This table gives calculated values of the minimum direct gap and mean nearest-neighbour distance for 13 crystals that contain silver, obtained with PBEsol in VASP. The mean atomic mass is not a calculated result. It follows directly from the chemical formula. Such calculations leave open whether all these crystals can be made. Several of them exist only on paper.

| crystal | structure | minimum direct gap (eV) | mean nearest-neighbour distance (Å) | mean atomic mass (u) |
|---|---|---|---|---|
| CuAgB2H8 | P3m1 | 2.535 | 1.3453 | 16.8 |
| AgBO2 | P2_1/c | 1.072 | 1.5922 | 37.7 |
| AgHS | Pmc2_1 | 1.202 | 1.7319 | 47.0 |
| MgAg2SiO4 | I-4 | 0.942 | 1.8597 | 41.5 |
| Ag2PtF6 | P-3m1 | 1.877 | 2.0831 | 58.3 |
| La3AgAu2O6 | C2/m | 2.616 | 2.1002 | 84.5 |
| AlAgSeS | I2_12_12_1 | 1.482 | 2.3610 | 61.5 |
| MgCuAgSiSe4 | I-4 | 0.666 | 2.3880 | 67.5 |
| LaAgSO | P4/nmm | 1.331 | 2.4962 | 73.7 |
| LaAgSe2 | P2_12_12_1 | 1.600 | 2.7293 | 101.2 |
| Ca2AlAgTe4 | I-42m | 1.725 | 2.7508 | 90.7 |
| Rb3Ag3As2 | R-3m | 1.295 | 2.9213 | 91.2 |
| K4AgAuSbAs | Cm | 1.135 | 2.9814 | 82.2 |

The mean nearest-neighbour distance ranges from 1.3453 Å for CuAgB2H8 to 2.9814 Å for K4AgAuSbAs. In most of the table, where the mean atomic mass is higher, the mean nearest-neighbour distance is larger as well. The tendency does not hold for LaAgSe2 and K4AgAuSbAs. The mean atomic mass of LaAgSe2, 101.2 u, is higher than that of K4AgAuSbAs, 82.2 u, but its mean nearest-neighbour distance, 2.7293 Å, is smaller than the 2.9814 Å of K4AgAuSbAs.